The table holds the effective electron mass, minimum direct gap and effective hole mass of 6 crystals of four elements. All values are my own calculations with rSCAN, run in GPAW. The crystal structures were relaxed beforehand with r2SCAN+D3(BJ), not with the method used here.

| crystal | electron mass (mₑ) | minimum direct gap (eV) | hole mass (mₑ) |
|---|---|---|---|
| WMoTe2Se2 (P-6m2) | 0.7 | 0.371 | 0.62 |
| Ga8Te3Se3S2 (Pm) | 0.2 | 1.063 | 0.33 |
| GaInSeS (R3m) | 0.2 | 1.276 | 0.33 |
| In8Te3Se3S2 (Pm) | 0.1 | 0.670 | 0.22 |
| Ga3SbTe4Se2 (Pm) | 0.4 | 0.820 | 0.38 |
| Al8Te3Se3S2 (Pm) | 0.6 | 1.253 | 0.34 |

The effective hole mass ranges from 0.22 mₑ for In8Te3Se3S2 to 0.62 mₑ for WMoTe2Se2. As a rule, a larger effective hole mass goes with a larger effective electron mass in this table. An exception I find is Ga3SbTe4Se2, whose effective hole mass (0.38 mₑ) is larger than that of Al8Te3Se3S2 (0.34 mₑ) while its effective electron mass (0.4 mₑ) is smaller than that of Al8Te3Se3S2 (0.6 mₑ). The effective hole mass drops steadily along Al8Te3Se3S2 0.34 mₑ, Ga8Te3Se3S2 0.33 mₑ, In8Te3Se3S2 0.22 mₑ.